Calculated with CHGNet 0.3.0+D3(BJ) in the chgnet package, the density and mean nearest-neighbour distance of 18 crystals that contain magnesium are set out below. Mean atomic masses are taken from the formulae and do not come from the calculations.

```
crystal,density (g/cm³),mean nearest-neighbour distance (Å),mean atomic mass (u)
MgTe (rock salt),4.983,2.94,76.0
Mg2ZnCdTe4 (P-42m),4.764,2.71,92.1
MgZnTe2 (R3m),4.698,2.68,86.2
MgIn2Se4 (R-3m),5.080,2.59,81.4
MgCd2S3 (P3m1),3.946,2.49,57.6
Mg2Zn3CdSe6 (P3m1),4.664,2.49,69.2
MgZnCl4 (C2/m),2.947,2.48,38.6
Mg2SeS (R3m),2.765,2.46,39.9
MgBe2P2 (P-3m1),2.517,2.24,20.9
MgSn5O6 (P4mm),5.929,2.17,59.5
Mg2ZnO3 (Immm),4.715,2.10,27.0
KMgNiIO6 (P312),3.818,2.04,34.5
MgZn2CdO4 (Amm2),5.012,2.00,41.4
MgZn5O6 (P3m1),5.123,1.98,37.3
MgZn3O4 (Cm),4.899,1.98,35.6
MgZnO2 (Pmn2_1),4.204,1.97,30.4
Mg3Zn5O8 (Imm2),4.368,1.95,33.0
MgSiN2 (Pna2_1),3.163,1.83,20.1
```

Of the crystals listed, MgTe has the largest mean nearest-neighbour distance (2.94 Å) and MgSiN2 the smallest mean nearest-neighbour distance (1.83 Å). There is a general tendency for a larger mean nearest-neighbour distance to be accompanied by a higher mean atomic mass. MgBe2P2 is an exception: its mean nearest-neighbour distance is larger than that of MgZn5O6 (2.24 Å against 1.98 Å), yet its mean atomic mass is lower (20.9 u against 37.3 u). Although their mean nearest-neighbour distances are almost equal, at 2.49 Å and 2.48 Å, Mg2Zn3CdSe6 and MgZnCl4 differ clearly in mean atomic mass: 69.2 u against 38.6 u.